The table below lists the mean nearest-neighbour distance and layer spacing of 10 sheets that contain tungsten, calculated with PET-OMat-S+D3(BJ) in UPET 0.3.1.

| crystal | form | mean nearest-neighbour distance (Å) | layer spacing (Å) |
|---|---|---|---|
| WMoTe4 | 2 layers | 2.7193 | 6.885 |
| WMoTe2Se2 | 2 layers | 2.6135 | 6.773 |
| WSe2 | 4 layers | 2.5362 | 6.449 |
| WTeS | 4 layers | 2.5239 | 6.411 |
| W2MoSe3S3 | 2 layers | 2.4448 | 6.354 |
| WMo2Se3S3 | 2 layers | 2.4414 | 6.285 |
| W2MoSe2S4 | 2 layers | 2.4304 | 6.249 |
| W3MoSe2S6 | 2 layers | 2.4253 | 6.220 |
| WMoSeS3 | 2 layers | 2.4222 | 6.230 |
| WMo2S6 | 2 layers | 2.4011 | 6.126 |

Crystals with a larger mean nearest-neighbour distance mostly have a larger layer spacing as well. WMoSeS3 and W3MoSe2S6 break the rule: W3MoSe2S6 has a larger mean nearest-neighbour distance (2.4253 Å against 2.4222 Å) and still a smaller layer spacing (6.220 Å against 6.230 Å). WMoTe4 has the largest layer spacing, 6.885 Å, and WMo2S6 the smallest, 6.126 Å.